This table holds calculated formation energy and mean nearest-neighbour distance for 10 crystals that contain lutetium. The method was MACE-MPA-0, and the program was MACE 0.3.16.

| crystal | structure | formation energy (eV/atom) | mean nearest-neighbour distance (Å) |
|---|---|---|---|
| LuY | P-6m2 | 0.01 | 3.441 |
| CsLuCdTe3 | Cmcm | -1.08 | 3.046 |
| LuN | P6_3/mmc | -1.72 | 2.271 |
| LuYN2 | P4/mmm | -1.81 | 2.418 |
| Lu2Pb2O7 | Fd-3m | -2.27 | 2.201 |
| LuGa3O6 | Cm | -2.44 | 1.906 |
| LuTaPb2O6 | R3 | -2.49 | 2.118 |
| LuSc2BiO6 | P4/mmm | -2.63 | 2.171 |
| LuTaO4 | I-4m2 | -3.44 | 2.021 |
| LuAlO3 | R3c | -3.47 | 1.949 |

In most cases, where the mean nearest-neighbour distance is larger, the formation energy is higher. Compare LuSc2BiO6 and LuGa3O6. LuSc2BiO6 has the larger mean nearest-neighbour distance, 2.171 Å against 1.906 Å. Its formation energy, -2.63 eV/atom, is still lower than the -2.44 eV/atom of LuGa3O6. Among the 6 crystals that contain oxygen, the mean formation energy is -2.79 eV/atom. Among the others it is -1.15 eV/atom. The formation energy is highest for LuY and lowest for LuAlO3. The two values are 0.01 eV/atom and -3.47 eV/atom. Whether each crystal can be made is not known from these calculations. Some are paper structures only.